**Crystals that contain lithium: calculated band gap and mean nearest-neighbour distance**

Using VASP 6.6.1 with BLYP, we computed the band gap and mean nearest-neighbour distance of 9 crystals that contain lithium, and the table reports the results. The mean atomic mass is given for reference and follows from the formula, not from the calculations.

| crystal | band gap (eV) | mean atomic mass (u) | mean nearest-neighbour distance (Å) |
|---|---|---|---|
| Li9Bi2Sb (Immm) | 0.636 | 50.2 | 2.894 |
| LiZnAs (half-Heusler) | 0.221 | 49.1 | 2.636 |
| LiCl (rock salt) | 6.161 | 21.2 | 2.612 |
| Li2Zn2AsP (P-4m2) | 0.660 | 41.8 | 2.571 |
| LiZnP (half-Heusler) | 1.183 | 34.4 | 2.536 |
| LiGaC (half-Heusler) | 1.285 | 29.6 | 2.189 |
| LiScF4 (R-3m) | 5.763 | 21.3 | 2.138 |
| Li2O (antifluorite) | 5.275 | 10.0 | 2.013 |
| LiTaO3 (R3c) | 3.612 | 47.2 | 1.969 |

The mean atomic mass and the band gap broadly move in opposite directions: a higher mean atomic mass usually goes with a smaller band gap. LiTaO3 runs against this trend. Its mean atomic mass is higher than that of LiZnP (47.2 u against 34.4 u), yet its band gap is larger (3.612 eV against 1.183 eV). The largest band gap in the table belongs to LiCl (6.161 eV), and the smallest to LiZnAs (0.221 eV).

Measured band gaps are usually larger than those calculated with BLYP.